Computed basal-plane product of resistivity and mean free path and formation energy for a set of crystals that contain titanium

Calculations with PBEsol in VASP gave the basal-plane product of resistivity and mean free path and formation energy of the 11 crystals that contain titanium shown below.

| crystal | basal-plane product of resistivity and mean free path (×10⁻¹⁶ Ω m²) | formation energy (eV/atom) |
|---|---|---|
| Ti2S (CdI2 type) | 32.01 | −1.0261 |
| HfTi2C3 (P-3m1) | 25.52 | −0.9160 |
| Ti2Ga (P6_3/mmc) | 15.24 | −0.4457 |
| TiTaNb2C2 (P3m1) | 13.82 | −0.5932 |
| TiTaVC3 (P3m1) | 11.45 | −0.7111 |
| Ti2Mo (P-3m1) | 11.38 | −0.0948 |
| TiNbC2 (P-3m1) | 10.29 | −0.3703 |
| TiCuW (P4/nmm) | 9.62 | −0.1308 |
| TiCu2Mo (P4mm) | 9.52 | 0.0999 |
| TiAlNiIr (P4mm) | 9.07 | −0.7278 |
| Ti3CN2 (I4/mmm) | 7.29 | −1.6355 |

At the two ends of the range in basal-plane product of resistivity and mean free path stand Ti2S, with 32.01 ×10⁻¹⁶ Ω m², and Ti3CN2, with 7.29 ×10⁻¹⁶ Ω m². The data give no clear trend of basal-plane product of resistivity and mean free path with formation energy.